**Density and mean nearest-neighbour distance of crystals that contain silicon**

Below are calculated density and mean nearest-neighbour distance for 9 crystals that contain silicon. Method: LDA, program: Quantum ESPRESSO. Mean atomic mass is listed for reference. It follows from the formula.

| crystal | structure | density (g/cm³) | mean atomic mass (u) | mean nearest-neighbour distance (Å) |
|---|---|---|---|---|
| SiO2 | P6_222 | 2.5 | 20.0 | 1.6045 |
| Si3GeO8 | C2 | 2.9 | 23.7 | 1.6229 |
| NiSi3P4 | I-42m | 3.3 | 33.4 | 2.1752 |
| Si7Sn | P2_1/m | 3.1 | 39.4 | 2.3602 |
| TiNiRuSi2 | I-4m2 | 6.5 | 52.8 | 2.3797 |
| WSi2 | P6_222 | 10.2 | 80.0 | 2.5470 |
| ZrTaSi2 | P4/mmm | 7.9 | 82.1 | 2.5785 |
| La3Si2 | P4/mbm | 6.0 | 94.6 | 2.8504 |
| HfSi | Cmcm | 10.5 | 103.3 | 2.5305 |

As a rule, though with exceptions, the mean atomic mass is higher where the mean nearest-neighbour distance is larger. Compare ZrTaSi2 and HfSi: ZrTaSi2 has a mean nearest-neighbour distance of 2.5785 Å and HfSi one of 2.5305 Å, so ZrTaSi2 has the larger mean nearest-neighbour distance. Its mean atomic mass is lower, though: 82.1 u for ZrTaSi2, 103.3 u for HfSi. La3Si2 has the largest mean nearest-neighbour distance in the table at 2.8504 Å, and SiO2 the smallest at 1.6045 Å.

LDA usually gives volumes slightly smaller than measured, so the densities come out slightly too high.